**Calculated band gap, surface energy and ionisation energy of films that contain indium**

The table lists 16 films that contain indium with their band gap, surface energy and ionisation energy. We calculate all values with PBEsol in Quantum ESPRESSO 7.5.

| crystal | crystal structure | film | band gap (eV) | surface energy (J/m²) | ionisation energy (eV) |
|---|---|---|---|---|---|
| AlIn4As5(11-20) | R3m | 4.2 Å | 1.572 | 0.48 | 5.24 |
| Al3GaInAs5(100) | Imm2 | 4.1 Å | 1.464 | 0.60 | 5.22 |
| In2Se3(110) | Imm2 | 7.7 Å | 1.436 | 0.38 | 5.92 |
| InTlS2(11-20) | P6_3/mmc | 7.7 Å | 1.393 | 0.34 | 5.36 |
| AlGaInN3(001) | P2_1 | 4.9 Å | 1.306 | 2.07 | 5.89 |
| Al2GaInN4(11-20) | P3m1 | 8.1 Å | 1.299 | 1.72 | 5.46 |
| InAlN2(110) | I-42d | 10.0 Å | 1.022 | 1.93 | 5.39 |
| In2AsP(11-20) | R3m | 10.6 Å | 0.852 | 0.60 | 5.00 |
| InSb(110) | zinc blende | 9.2 Å | 0.704 | 0.43 | 4.58 |
| In2SbAs(11-20) | P3m1 | 6.7 Å | 0.689 | 0.42 | 5.01 |
| InAgO2(11-20) | R-3m | 4.9 Å | 0.658 | 0.98 | 5.14 |
| GaIn2As2N(100) | Imm2 | 5.8 Å | 0.639 | 0.54 | 4.92 |
| Sc3In2N5(100) | C2/m | 18.6 Å | 0.261 | 2.92 | 3.82 |
| GaIn2As3(100) | I-4m2 | 6.3 Å | 0.212 | 0.62 | 4.87 |
| GaInAsN(11-20) | R3m | 7.2 Å | 0.186 | 0.03 | 4.56 |
| Ga3In2As4P(100) | I-4m2 | 6.1 Å | 0.172 | 0.69 | 4.92 |

- The band gap ranges from 0.172 eV for Ga3In2As4P(100) to 1.572 eV for AlIn4As5(11-20).
- As a rule, a higher ionisation energy comes with a larger band gap. The rule is a tendency, not a law.
- An exception is AlGaInN3(001) against AlIn4As5(11-20). Its ionisation energy is higher (5.89 eV against 5.24 eV), yet its band gap is smaller (1.306 eV against 1.572 eV).
- The 5 crystals that contain aluminium have a mean band gap of 1.333 eV. The others have a mean of 0.655 eV.